Crystals of space group P-6m2: calculated minimum direct gap and volume per atom

We begin with a table of 13 crystals of space group P-6m2. It shows the minimum direct gap and volume per atom of each crystal, calculated in GPAW 26.7.0 with r2SCAN.

```
crystal    minimum direct gap (eV)  volume per atom (Å³)
Mg3ZnO4                       3.31                11.099
MgZnO2                        2.56                11.154
LiInO2                        1.57                12.311
KCdHCO3                       2.02                13.276
SrPt2PbO6                     1.82                14.162
SrAgCO3F                      2.35                15.008
KSrCO3F                       4.74                15.962
KCdGeO3F                      1.55                17.099
Si5Ge                         1.13                20.611
Lu2BeP2S                      1.74                23.551
Sc2BeP2Te                     1.62                24.183
BaLiAs                        0.96                27.412
BaSb                          1.07                43.858
```

Among these crystals, the volume per atom is largest for BaSb and smallest for Mg3ZnO4, with values of 43.858 Å³ and 11.099 Å³ respectively. In most cases, a crystal whose volume per atom is larger has a minimum direct gap that is smaller. The tendency does not hold for every pair. Compare KSrCO3F and LiInO2: KSrCO3F has the larger volume per atom (15.962 Å³ against 12.311 Å³), while its minimum direct gap is larger (4.74 eV against 1.57 eV). The same kind of deviation appears for Lu2BeP2S and KCdGeO3F. The volume per atom is larger for Lu2BeP2S (23.551 Å³) than for KCdGeO3F (17.099 Å³), and yet Lu2BeP2S has the larger minimum direct gap, 1.74 eV compared with 1.55 eV. It is useful to divide the table into two groups. For the 8 crystals that contain oxygen, the mean volume per atom is 13.759 Å³. For the other crystals it is 27.923 Å³.